Films that contain silicon and their band gap and ionisation energy

For 10 films that contain silicon, the band gap and ionisation energy were calculated with LAK. The calculations were run in VASP, and the results are collected in the table below. The geometries used here come from an earlier relaxation with PBE.

```
crystal	crystal structure	film	band gap (eV)	ionisation energy (eV)
MgSiO3(100)	C2/m	6.3 Å	5.5	8.13
Y2Si2O7(110)	–	11 Å, O at the surface	4.6	6.67
SiO2(001)	P4_12_12	8.9 Å	4.0	8.47
Y2Si3N4O3(100)	P-42_1m	3.8 Å	3.0	5.28
SiGeO4(010)	Cmmm	9.3 Å	2.5	7.92
SiGe2Sn(11-20)	R3m	6.3 Å, H-capped	1.7	4.93
SiGe(110)	zinc blende	9.9 Å, H-capped	1.7	4.77
Si3N4(0001)	P6_3/m	4.4 Å	1.7	6.01
Si2GeN4(010)	P2_1/m	7.5 Å	1.3	6.07
TiSiC2(11-20)	R3m	9.6 Å	1.0	4.43
```

Where the ionisation energy is higher, the band gap is mostly larger too. Si2GeN4(010) and Y2Si3N4O3(100) run against this tendency. Si2GeN4(010) has the higher ionisation energy (6.07 eV against 5.28 eV), yet its band gap is smaller (1.3 eV against 3.0 eV).